# Young's modulus, Debye temperature, volume per atom and Poisson's ratio for crystals that contain cobalt

Calculated values (MACE-MPA-0, MACE 0.3.16) of the Young's modulus, Debye temperature, volume per atom and Poisson's ratio are listed for 17 crystals that contain cobalt.

| crystal | structure | Young's modulus (GPa) | elastic Debye temperature (K) | volume per atom (Å³) | Poisson's ratio |
|---|---|---|---|---|---|
| V3CoNi3Si | Pm | 130 | 373.3 | 11.608 | 0.38 |
| Nb2CoCu | P4/mmm | 130 | 320.5 | 14.778 | 0.36 |
| Co2RhRu | P2/m | 151 | 329.6 | 13.083 | 0.39 |
| Al5CoNi4 | Cmmm | 200 | 521.3 | 11.931 | 0.31 |
| Co3Te4 | Fd-3m | 112 | 284.5 | 21.068 | 0.29 |
| Mg2Co2N | P4/mmm | 118 | 440.5 | 12.934 | 0.32 |
| Al3CoAg2 | P3m1 | 100 | 324.6 | 15.228 | 0.34 |
| CoAuSn8 | C222 | 48 | 168.8 | 24.247 | 0.36 |
| Co2NiPt | Cmmm | 295 | 436.3 | 12.385 | 0.28 |
| Ti2Co5Ir | Amm2 | 191 | 390.6 | 12.285 | 0.33 |
| FeCo2Ni4Pt | P-4m2 | 265 | 453.5 | 11.740 | 0.29 |
| K2FeCoSe4 | C2 | 19 | 150.7 | 26.865 | 0.33 |
| AlCo2Rh | Pmmm | 202 | 438.2 | 12.351 | 0.31 |
| Ga12CoIr3 | Amm2 | 132 | 307.9 | 17.422 | 0.30 |
| TiCo2Mo | Cmmm | 168 | 387.9 | 13.116 | 0.36 |
| Nb6CoCu | Pm-3 | 180 | 369.3 | 16.518 | 0.33 |
| CoNiCu2 | Pmmm | 179 | 410.0 | 11.481 | 0.31 |

In most cases, the crystal with the higher Debye temperature has the smaller volume per atom. Mg2Co2N and V3CoNi3Si go against this. Mg2Co2N has the higher Debye temperature (440.5 K against 373.3 K), yet its volume per atom is larger: 12.934 Å³ against 11.608 Å³. A further counterexample is Al5CoNi4 compared with CoNiCu2. Its Debye temperature is higher (521.3 K against 410.0 K), and its volume per atom is nevertheless larger (11.931 Å³ against 11.481 Å³). The volume per atom is largest for K2FeCoSe4 (26.865 Å³) and smallest for CoNiCu2 (11.481 Å³). Of the crystals, 5 contain nickel. Their mean volume per atom is 11.829 Å³, against 16.658 Å³ for the others.